Calculated with LAK in VASP 6.6.1, the electron affinity, minimum direct gap and ionisation energy of 7 films that contain aluminium are listed here. Before these calculations, all structures had been relaxed with HSE06.

```
crystal,crystal structure,film,electron affinity (eV),minimum direct gap (eV),ionisation energy (eV)
Al2BAs3(010),Imm2,17.1 Å,3.88,1.394,4.9
ZnAlSbTe(11-20),R3m,8.7 Å,3.57,2.057,5.2
ZnAlAsSe(11-20),R3m,8.0 Å,3.46,2.687,5.9
AlCdAsSe(11-20),R3m,4.1 Å,3.35,2.745,6.0
Al4GaAsP4(010),Cm,3.9 Å,3.54,2.802,6.2
SrAlGaS4(101),P4/nbm,9.2 Å,3.21,3.133,6.3
AlBN2(11-20),R3m,5.7 Å,2.39,3.308,5.5
```

Minimum direct gap and electron affinity tend to move in opposite directions in this table. An exception is Al4GaAsP4(010). Its minimum direct gap, 2.802 eV, is larger than that of ZnAlAsSe(11-20), 2.687 eV, but its electron affinity, 3.54 eV, is larger than the 3.46 eV of ZnAlAsSe(11-20).